I ran PBE calculations in the unnamed plane-wave code for 13 films with (100) faces, and the table gives the resulting mean nearest-neighbour distance, surface energy and work function.

| crystal | crystal structure | film | mean nearest-neighbour distance (Å) | surface energy (J/m²) | work function (eV) |
|---|---|---|---|---|---|
| TiNbO4(100) | P-42_1m | 7.2 Å | 1.906 | 0.66 | 4.53 |
| IrO2(100) | P4_2/mnm | 4.5 Å | 1.958 | 1.79 | 5.99 |
| TaWN2(100) | Imm2 | 5.8 Å | 2.100 | 2.29 | 4.48 |
| NiSi(100) | Pnma | 5.2 Å | 2.284 | 2.08 | 4.92 |
| VNi3(100) | I4/mmm | 3.5 Å | 2.365 | 2.58 | 4.82 |
| Ru2SbP(100) | Pmn2_1 | 7.9 Å | 2.405 | 1.16 | 4.66 |
| NiPdGe2(100) | Pmn2_1 | 14.3 Å | 2.414 | 1.19 | 4.53 |
| CoCu(100) | C2/m | 16.4 Å | 2.439 | 1.71 | 4.83 |
| TaMn(100) | Cmmm | 11.1 Å | 2.547 | 2.27 | 3.62 |
| Al4Cu3(100) | C2/m | 17.4 Å | 2.585 | 1.04 | 4.28 |
| ZrHfSi2(100) | P2_1/m | 5.3 Å | 2.646 | 1.76 | 3.72 |
| TaMo(100) | Cmmm | 9.7 Å | 2.695 | 3.24 | 3.87 |
| GaIn4Bi5(100) | I-4m2 | 7.2 Å | 2.913 | 0.27 | 4.14 |

There was a general tendency for a larger work function to go with a smaller mean nearest-neighbour distance. This did not hold for CoCu(100) compared with TaWN2(100). With a larger work function of 4.83 eV against 4.48 eV, CoCu(100) still had a larger mean nearest-neighbour distance, 2.439 Å against 2.100 Å.